### Table of computed density of states near the Fermi level, outward shift of the neighbours and maximum shift of a host atom for point defects in crystals that contain nitrogen

Below we give the density of states near the Fermi level, outward shift of the neighbours and maximum shift of a host atom for 9 point defects in crystals that contain nitrogen, as calculated with PBEsol in VASP 6.6.1.

| crystal | crystal structure | defect | DOS within 0.4 eV of the Fermi level (states/eV per atom) | mean outward shift of neighbours (Å) | max. shift of a host atom (Å) |
|---|---|---|---|---|---|
| HfTi2CN2 | Imm2 | N vacancy (site 2 of 2), cell of 29 atoms | 0.337 | 0.08 | 0.10 |
| ZrHfN2 | P-3m1 | N vacancy (next to 6 Zr), cell of 35 atoms | 0.323 | 0.06 | 0.07 |
| NbN | NiAs type | N vacancy, cell of 35 atoms | 0.295 | 0.01 | 0.04 |
| HfMoN2 | P-6 | Mo vacancy (3-fold site), cell of 35 atoms | 0.273 | 0.04 | 0.06 |
| HfN | I4/mmm | Hf vacancy, −1% biaxial strain in the (001) plane, cell of 31 atoms | 0.280 | 0.04 | 0.05 |
| AlFe3N4 | R3m | Fe vacancy (site 1 of 3), cell of 31 atoms | 0.537 | 0.11 | 0.12 |
| AlGa2AsN2 | P3m1 | As vacancy, cell of 23 atoms | 0.206 | -0.34 | 0.40 |
| TiN | rock salt | N vacancy, cell of 31 atoms | 0.410 | 0.09 | 0.09 |
| AlIn3SbN3 | Pmm2 | Al-on-Sb antisite, cell of 32 atoms | 0.126 | -0.08 | 0.48 |

Of all entries, the Fe vacancy in AlFe3N4 shows the highest density of states near the Fermi level, at 0.537 states/eV per atom, while the Al-on-Sb antisite in AlIn3SbN3 shows the lowest density of states near the Fermi level, at 0.126 states/eV per atom. A higher density of states near the Fermi level mostly goes with a larger outward shift of the neighbours in this set. One exception is the N vacancy in NbN: its density of states near the Fermi level is higher than that of the Mo vacancy in HfMoN2 (0.295 states/eV per atom against 0.273 states/eV per atom), yet its outward shift of the neighbours is smaller (0.01 Å against 0.04 Å).